A comparison of volume per atom and density for crystals that contain gallium

The table below lists the volume per atom and density of 11 crystals that contain gallium, all of which were calculated with PET-OMAD-S in UPET.

| crystal | volume per atom (Å³) | density (g/cm³) |
|---|---|---|
| Ga3AsP2 (P-4m2) | 20.931 | 4.58 |
| YAl3Ga2N6 (Pmm2) | 9.788 | 5.56 |
| Sc8AlGaN10 (R-3m) | 10.670 | 4.64 |
| Ga4Sb3P (Pmm2) | 26.116 | 5.37 |
| AlGaTlP3 (Imm2) | 22.349 | 4.88 |
| AlGa3Te2S4 (Cm) | 25.075 | 4.10 |
| GaB2P3 (I-4m2) | 14.037 | 3.63 |
| GaCd (Pnma) | 20.378 | 7.42 |
| Al3GaIn5Sb3As6 (P31m) | 27.755 | 5.12 |
| Al3Ga3Sb5As (P3m1) | 27.864 | 4.84 |
| Ti4Al3Ga (Cmmm) | 15.578 | 4.56 |

- Of all the crystals in the table, GaCd has the highest density at 7.42 g/cm³, while GaB2P3 has the lowest density at 3.63 g/cm³.
- Comparing the volume per atom with the density, no clear relation between the two can be seen for these crystals.
- The density of a crystal is its mean atomic mass divided by its volume per atom. With the mass in u and the volume in Å³, multiplying the result by 1.6605 gives the density in g/cm³.